This brief covers 13 crystals of space group P6_3/mmc that contain carbon. Their mean nearest-neighbour distance and density of states near the Fermi level were calculated with PBEsol, run in CP2K. Mean atomic masses are taken from the formulae, not from the calculations.

\begin{tabular}{lrrr}
\hline
crystal & mean atomic mass (u) & mean nearest-neighbour distance (Å) & DOS within 0.2 eV of the Fermi level (states/eV per atom) \\
\hline
Ti2AlC & 33.68 & 2.29 & 0.33 \\
Ta2PC & 101.22 & 2.29 & 0.29 \\
V2AlC & 35.22 & 2.18 & 0.55 \\
Hf3C2 & 111.90 & 2.23 & 0.25 \\
Zr2AlC & 55.36 & 2.47 & 0.32 \\
NbC & 52.46 & 2.14 & 0.47 \\
TaC & 96.48 & 2.12 & 0.44 \\
Ru2C3 & 47.63 & 1.88 & 0.57 \\
HfC & 95.25 & 2.20 & 0.09 \\
ReC2 & 70.08 & 2.11 & 0.40 \\
Cr2AlC & 35.75 & 2.12 & 0.80 \\
Nb2PC & 57.20 & 2.30 & 0.32 \\
V2PC & 36.22 & 2.14 & 0.44 \\
\hline
\end{tabular}

The largest mean nearest-neighbour distance belongs to Zr2AlC and the smallest mean nearest-neighbour distance to Ru2C3. On the whole, the density of states near the Fermi level falls as the mean nearest-neighbour distance rises. For V2AlC and ReC2 the order is different: V2AlC has the larger mean nearest-neighbour distance (2.18 Å versus 2.11 Å), while its density of states near the Fermi level (0.55 states/eV per atom) is higher than that of ReC2 (0.40 states/eV per atom). Similarly, Zr2AlC has a larger mean nearest-neighbour distance than HfC, at 2.47 Å compared with 2.20 Å, while its density of states near the Fermi level is higher, at 0.32 states/eV per atom compared with 0.09 states/eV per atom. Compare V2AlC and HfC: close in mean nearest-neighbour distance (2.18 Å, 2.20 Å), they are well apart in density of states near the Fermi level (0.55 states/eV per atom, 0.09 states/eV per atom).